The values in this table are net spin moments per atom for 16 crystals that contain gadolinium, calculated in FLEUR at the PBEsol level. Before these calculations, the structures had been relaxed with a different method, PBE. Unlike the other columns, the mean atomic mass does not depend on the calculations. It is given by the formula.

| crystal | structure | net moment per atom (μB) | mean atomic mass (u) |
|---|---|---|---|
| Gd2O3 | P6/mmm | 2.800 | 72 |
| Gd2TeO2 | I4/mmm | 2.800 | 95 |
| Gd2O3 | P-3m1 | 2.800 | 72 |
| GdAgPb | P6_3/mmc | 2.428 | 157 |
| GdZnPb | P6_3/mmc | 2.378 | 143 |
| GdInAu | P-62m | 2.373 | 156 |
| GdCuPb | P6_3/mmc | 2.363 | 143 |
| Gd2CuO4 | I4/mmm | 1.998 | 63 |
| GdY2Fe9 | R3m | 1.982 | 70 |
| NaGdO2 | I4_1/amd | 1.750 | 53 |
| GdYAs2 | R-3m | 1.743 | 99 |
| GdYP2 | R-3m | 1.742 | 77 |
| GdYSb2 | R-3m | 1.740 | 122 |
| GdYBi2 | R-3m | 1.738 | 166 |
| GdScO3 | P3m1 | 1.400 | 50 |
| Gd2Zn17 | R-3m | 0.742 | 75 |

Going down the group in the series GdYP2 1.742 μB, GdYAs2 1.743 μB, GdYSb2 1.740 μB, GdYBi2 1.738 μB, the net spin moment per atom does not change in one direction throughout. Comparing the net spin moment per atom with the mean atomic mass across the table, no obvious trend shows up. GdYP2 and GdYBi2 almost match in net spin moment per atom (1.742 μB, 1.738 μB), and still the mean atomic mass separates them clearly (77 u, 166 u).